# Summary of density of states near the Fermi level and maximum atomic spin moment for point defects in crystals that contain iron

The table lists the density of states near the Fermi level and maximum atomic spin moment of 19 point defects in crystals that contain iron, calculated with r2SCAN in the unnamed code.

```
crystal      crystal structure                                      defect  DOS within 0.4 eV of the Fermi level (states/eV per atom)  max. spin moment of an atom (μB)
FeNiPt2                 P4/mmm                  Cu-doped, cell of 32 atoms                                                        0.6                             3.485
Sr2FeCuSO3              P4/nmm                                     12.5% Y                                                        0.2                             3.861
Fe6Si                     R-3m  close pair of Ru dopants, cell of 28 atoms                                                        0.6                             2.790
Fe2As                   P4/nmm                  Ni-doped, cell of 24 atoms                                                        0.6                             2.954
Fe3Ge                 P6_3/mmc                                    5.56% Ni                                                        0.6                             2.730
GaFeCo2                Heusler                  Si-doped, cell of 32 atoms                                                        0.4                             2.986
GaFe3Co4                P4/mmm  Fe vacancy (site 3 of 3), cell of 31 atoms                                                        0.5                             3.007
Fe3CoNi4Pd4               Pmm2                                    16.7% Mn                                                        0.6                             3.731
FeNi                    P4/mmm                  Cu-doped, cell of 32 atoms                                                        0.6                             3.032
FeCo4Ni4                I4/mmm                  Pt-doped, cell of 27 atoms                                                        0.9                             3.033
Fe5SiB2                 I4/mcm                  Ni-doped, cell of 32 atoms                                                        0.5                             2.587
FePt3                   P4/mmm                  Co-doped, cell of 32 atoms                                                        0.7                             3.629
Fe2CoGe                  F-43m                  Al-doped, cell of 32 atoms                                                        0.6                             2.863
ThFe3                     R-3m                                    16.7% Hf                                                        0.8                             2.753
Fe                         fcc    far pair of Al dopants, cell of 27 atoms                                                        0.8                             2.907
Al2Fe6C                 P4/mmm                  Mo-doped, cell of 36 atoms                                                        0.6                             2.696
FeGe                     P2_13                  In-doped, cell of 32 atoms                                                        0.6                             2.369
GaFe3                 P6_3/mmc  close pair of Ni dopants, cell of 24 atoms                                                        0.6                             2.832
FeNi6Pt                  Fm-3m                Pt vacancy, cell of 31 atoms                                                        0.8                             3.288
```

Sr2FeCuSO3 with 12.5% Y had the largest maximum atomic spin moment, 3.861 μB, and In-doped FeGe the smallest, 2.369 μB. The maximum atomic spin moment and the density of states near the Fermi level did not appear to be related in any clear way here. Taken as a group, the 3 crystals that contain platinum averaged 3.467 μB in maximum atomic spin moment, the remaining ones 2.946 μB. Although Si-doped GaFeCo2 and Pt-doped FeCo4Ni4 were nearly equal in maximum atomic spin moment (2.986 μB, 3.033 μB), the density of states near the Fermi level was 0.4 states/eV per atom for Si-doped GaFeCo2 and 0.9 states/eV per atom for Pt-doped FeCo4Ni4.